The maximum atomic spin moments of crystals of space group Cc that contain oxygen

The maximum atomic spin moments of 15 crystals of space group Cc that contain oxygen are shown below. They were computed with VASP 6.6.1 at the r2SCAN level. The calculations used structures relaxed beforehand with PBE+U. Unlike the other values, the mean atomic mass follows directly from the formula.

```
crystal      max. spin moment of an atom (μB)  mean atomic mass (u)
BaLuMn4O7                                 4.4                 49.54
Cs2FeAs2O7                                3.6                 48.63
SrLuFe4O7                                 3.9                 46.00
SrLuMn4O7                                 4.4                 45.72
Nb2Cr2Co2O9                               3.6                 36.78
Fe6GeO8                                   3.6                 35.71
KNiGeO4                                   2.0                 33.49
CrCuO3                                    2.8                 32.71
Li2V3SnO8                                 1.7                 29.53
Na2TiMn3O8                                3.8                 27.62
Li2Cr3FeO8                                4.1                 25.26
Na4NiO3                                   1.5                 24.83
Mg2VAlO5                                  1.9                 22.95
Li2VP2O8                                  1.0                 19.60
Li4CoO3                                   2.5                 16.84
```

The table holds 3 crystals that contain vanadium. The mean maximum atomic spin moment is 1.5 μB for these and 3.4 μB for the rest. Crystals with a larger maximum atomic spin moment mostly have a higher mean atomic mass as well. Compare Li2Cr3FeO8 and Cs2FeAs2O7. The maximum atomic spin moment is 4.1 μB for Li2Cr3FeO8 and 3.6 μB for Cs2FeAs2O7. The mean atomic mass is 25.26 u for Li2Cr3FeO8 and 48.63 u for Cs2FeAs2O7. So Li2Cr3FeO8 has the larger maximum atomic spin moment but the lower mean atomic mass.